Listing of minimum direct gaps for crystals that contain gallium

We calculate minimum direct gaps for 12 crystals that contain gallium with PBE+D3(BJ), using CP2K, and list them below. A prior relaxation with PBEsol supplies the structures used here. The mean atomic mass is not a calculated result. It follows from the formula.

| crystal | minimum direct gap (eV) | mean atomic mass (u) |
|---|---|---|
| GaBSO2 (Ima2) | 2.2 | 28.92 |
| AlGa2N3 (P3m1) | 2.4 | 34.74 |
| Al2Ga3InN6 (Cm) | 1.8 | 38.50 |
| AlGa2P3 (P3m1) | 1.5 | 43.23 |
| AlGa4P5 (I-4m2) | 1.6 | 46.07 |
| Ga3InN4 (P3m1) | 0.7 | 47.50 |
| GaBTeO2 (Cc) | 1.2 | 48.03 |
| AlGaIn2P4 (P3m1) | 0.9 | 56.28 |
| GaInP2 (P-4m2) | 1.0 | 61.62 |
| GaAuO3 (Cc) | 1.4 | 62.94 |
| AlGa2As3 (P3m1) | 0.8 | 65.20 |
| AlGa2Sb3 (P3m1) | 0.3 | 88.62 |

Of all entries, AlGa2N3 has the largest minimum direct gap, 2.4 eV, and AlGa2Sb3 the smallest, 0.3 eV. A larger minimum direct gap mostly comes with a lower mean atomic mass. Exceptions exist, among them GaAuO3 and Ga3InN4. The minimum direct gap of GaAuO3 is larger (1.4 eV versus 0.7 eV), while its mean atomic mass is higher (62.94 u versus 47.50 u). Down one group, the minimum direct gap falls at each step: AlGa2N3 2.4 eV, AlGa2P3 1.5 eV, AlGa2As3 0.8 eV, AlGa2Sb3 0.3 eV.